Calculated elastic constant C11, lattice parameter a and shear modulus of crystals of the CsCl type

The 10 crystals of the CsCl type in the table were treated with PBE in Quantum ESPRESSO 7.5, and their elastic constant C11, lattice parameter a and shear modulus are given as calculated.

```
crystal,C11 (GPa),a (Å),shear modulus (GPa)
SrHg,44,4.005,15.09
CaIn,44,3.864,18.74
AgPb,57,3.662,7.14
YZn,91,3.573,33.52
TaNb,256,3.312,49.65
MnRh,268,3.033,86.50
FeMo,252,3.010,62.08
AlRu,317,3.003,107.65
GaNi,173,2.919,42.26
BePd,242,2.830,65.11
```

The lattice parameter a broadly decreases as the shear modulus increases across the table. Compared with GaNi, MnRh has a higher shear modulus (86.50 GPa against 42.26 GPa) but a larger lattice parameter a (3.033 Å against 2.919 Å), contrary to the trend. Among these crystals, the lattice parameter a is largest for SrHg (4.005 Å) and smallest for BePd (2.830 Å).